Shear modulus and elastic constant C44 of crystals of space group P-6m2

The table below lists shear modulus and elastic constant C44 for 21 crystals of space group P-6m2. All values are calculated, using PET-MAD-S 1.6 in UPET 0.3.1.

| crystal | shear modulus (GPa) | C44 (GPa) |
|---|---|---|
| InTl3C3 | 27 | 14 |
| Na2AlBC2 | 38 | 34 |
| Al6CuIr | 16 | 31 |
| Mg2MoP2F | 32 | 19 |
| InPd2Sb | 18 | 59 |
| TiMo3N4 | 173 | 194 |
| TaMo3As4 | 122 | 156 |
| HfNb2VN4 | 179 | 155 |
| MgCdSe2 | 15 | 24 |
| BaYMg4 | 18 | 18 |
| VRuGe | 47 | 20 |
| Nb2AsP | 110 | 162 |
| Zr2TaNbN4 | 179 | 167 |
| PtRu9 | 141 | 118 |
| Sc2TiAgN4 | 42 | 73 |
| Sc2AgGeN4 | 39 | 70 |
| Al2CuSiN4 | 88 | 110 |
| Li2Be2SbAs | 29 | 14 |
| K6BiSb | 8 | 6 |
| Hf7Nb2 | 54 | 39 |
| HfAlN2F | 70 | 36 |

The 4 crystals that contain niobium have a mean shear modulus of 130 GPa. The others average 54 GPa. Crystals with a higher elastic constant C44 mostly have a higher shear modulus as well. It's a tendency, not a rule. Compare InPd2Sb with VRuGe. InPd2Sb has a higher elastic constant C44 (59 GPa against 20 GPa). Its shear modulus, though, is lower: 18 GPa against 47 GPa.